This table gathers calculated values of the band gap, electron affinity and ionisation energy for 6 films with (110) faces. All of them come from r2SCAN calculations run in VASP 6.6.1.

| crystal | crystal structure | film | band gap (eV) | electron affinity (eV) | ionisation energy (eV) |
|---|---|---|---|---|---|
| CaSe(110) | rock salt | 12.5 Å | 2.29 | 2.299 | 4.59 |
| CuI(110) | zinc blende | 12.6 Å | 1.99 | 2.834 | 4.82 |
| ThBaTe4(110) | C2/m | 11.4 Å | 1.50 | 3.572 | 5.07 |
| Si3Ge(110) | Cmcm | 19.0 Å, H-capped | 0.94 | 3.800 | 4.74 |
| CuBr(110) | zinc blende | 6.1 Å | 1.39 | 4.000 | 5.39 |
| HgCdTe2(110) | Pmc2_1 | 11.9 Å | 1.09 | 4.221 | 5.31 |

Looking at the band gap column, CaSe(110) stands at the top with 2.29 eV, whereas Si3Ge(110), at 0.94 eV, has the smallest band gap of the table. In general, a larger electron affinity goes along with a smaller band gap in these crystals, with some exceptions. The comparison between CuBr(110) and Si3Ge(110) departs from this pattern, since CuBr(110) has the larger electron affinity, 4.000 eV against 3.800 eV, while its band gap is larger, 1.39 eV against 0.94 eV.